For 8 crystals that contain strontium, the table gives the band gaps as calculated with PBEsol+U. The calculations were run in Quantum ESPRESSO 7.5. I should mention that the geometries were relaxed with PBE before these calculations were done. The mean atomic mass in the table is not a result of the calculations. It follows directly from the formula.

```
crystal      structure  mean atomic mass (u)  band gap (eV)
Sr7CaHf8O24      Pm-3m                  61.6            3.7
Ba2SrZr3O9      P4/mmm                  52.0            3.1
Ba3SrMn4O12      P-3m1                  45.6            0.5
BaSrTi2O6         Amm2                  41.7            2.4
BaSrTi2O6       P4/mmm                  41.7            2.2
Sr2HfSi2O8        P4bm                  41.4            3.7
Sr2Si2GeO8        P4bm                  33.2            3.2
SrTiAl2O6          R32                  28.5            1.9
```

Although BaSrTi2O6 (Amm2) and Sr2HfSi2O8 are close in mean atomic mass (41.7 u against 41.4 u), their band gaps are well apart, at 2.4 eV and 3.7 eV. I don't see a clear connection between the mean atomic mass and the band gap in these results. Taking the 4 crystals that contain barium on their own, their band gap averages 2.0 eV, against 3.1 eV for the rest.